With SIESTA, the change in volume per atom and distance to the site's neighbours were computed at the optB88-vdW level for 10 point defects in crystals that contain sulfur, which are collected in the following table.

```json
[
  {"crystal": "IrS2", "crystal structure": "Pa-3", "defect": "25% Sb", "change in volume (%)": 11.9, "mean distance to neighbours (Å)": 2.75},
  {"crystal": "Hg2TeS", "crystal structure": "P-4m2", "defect": "P-doped, −0.5% biaxial strain in the (001) plane, cell of 32 atoms", "change in volume (%)": -0.2, "mean distance to neighbours (Å)": 2.51},
  {"crystal": "Li3NbS4", "crystal structure": "P-43m", "defect": "Ag-doped, cell of 32 atoms", "change in volume (%)": -0.2, "mean distance to neighbours (Å)": 2.60},
  {"crystal": "ZnCdHgS3", "crystal structure": "P3m1", "defect": "Mn-doped, +2% biaxial strain in the (0001) plane, cell of 24 atoms", "change in volume (%)": 0.0, "mean distance to neighbours (Å)": 2.47},
  {"crystal": "ZrTiS4", "crystal structure": "P-3m1", "defect": "12.5% P", "change in volume (%)": -0.6, "mean distance to neighbours (Å)": 2.50},
  {"crystal": "CdHgS2", "crystal structure": "R3m", "defect": "Al-doped, cell of 28 atoms", "change in volume (%)": -0.8, "mean distance to neighbours (Å)": 2.33},
  {"crystal": "MoTeS", "crystal structure": "P-3m1", "defect": "25% I, −0.8% biaxial strain in the (0001) plane", "change in volume (%)": 0.8, "mean distance to neighbours (Å)": 2.89},
  {"crystal": "CdZnS2", "crystal structure": "P3m1", "defect": "11.1% Sb", "change in volume (%)": 1.3, "mean distance to neighbours (Å)": 2.72},
  {"crystal": "Ta2Mo2Se7S", "crystal structure": "P3m1", "defect": "4.76% As", "change in volume (%)": -0.3, "mean distance to neighbours (Å)": 2.57},
  {"crystal": "Cs2Mn3S4", "crystal structure": "Ibam", "defect": "16.7% Fe", "change in volume (%)": -2.1, "mean distance to neighbours (Å)": 2.37}
]
```

The change in volume per atom ranges from −2.1 % for Cs2Mn3S4 with 16.7% Fe to 11.9 % for IrS2 with 25% Sb. For most crystals in the table, a larger change in volume per atom is accompanied by a larger distance to the site's neighbours. An exception to this tendency is Mn-doped ZnCdHgS3: its change in volume per atom is larger than that of Ta2Mo2Se7S with 4.76% As (0.0 % against −0.3 %), yet its distance to the site's neighbours is smaller (2.47 Å against 2.57 Å).